The following table summarizes the maximum shift of a host atom and outward shift of the neighbours of 13 point defects in crystals that contain lithium, as calculated with VASP 6.6.1 at the r2SCAN level.

```
crystal     crystal structure                                                       defect  max. shift of a host atom (Å)  mean outward shift of neighbours (Å)
LiPb                CsCl type                                 Pb vacancy, cell of 31 atoms                           0.16                                 -0.16
Li3Pb                   Fm-3m                  Li vacancy (next to 8 Li), cell of 31 atoms                           0.14                                 -0.14
Li2AgSn               Heusler                                 Ag vacancy, cell of 31 atoms                           0.08                                 -0.04
Li2AuGe                 F-43m  Au-on-Li antisite (next to 4 Ge and 4 Li), cell of 32 atoms                           0.08                                  0.00
Li2MgPb              P6_3/mmc                          Li-on-Pb antisite, cell of 24 atoms                           0.09                                  0.01
LiCu3                  I4/mmm            Li-on-Cu antisite (site 1 of 2), cell of 32 atoms                           0.04                                  0.03
Li3TaO4                 I-43m          O vacancy (next to 5 Li and 1 Ta), cell of 31 atoms                           0.16                                  0.06
Li2Cu2TeSe               P4mm                          Te-on-Se antisite, cell of 24 atoms                           0.23                                  0.08
LiCdPtSn                F-43m                          Sn-on-Pt antisite, cell of 32 atoms                           0.28                                  0.15
Li2MnN2                 P-3m1                                 Mn vacancy, cell of 44 atoms                           0.25                                  0.15
Na2Li4HgPb             P4/mmm                          Na-on-Pb antisite, cell of 32 atoms                           0.24                                  0.23
LiGaS2                 Pna2_1             Li-on-S antisite (site 1 of 2), cell of 32 atoms                           2.24                                  0.36
Ba2Li2CS                P-6m2                                  C vacancy, cell of 23 atoms                           0.59                                  0.59
```

Crystals with a larger maximum shift of a host atom tend to have a larger outward shift of the neighbours as well. This tendency does not hold for the Pb vacancy in LiPb and the Li-on-Cu antisite in LiCu3. Although the Pb vacancy in LiPb has the larger maximum shift of a host atom of the two (0.16 Å against 0.04 Å), its outward shift of the neighbours, -0.16 Å, is smaller than that of the Li-on-Cu antisite in LiCu3, 0.03 Å. Of all entries, the C vacancy in Ba2Li2CS shows the largest outward shift of the neighbours (0.59 Å) and the Pb vacancy in LiPb the smallest (-0.16 Å).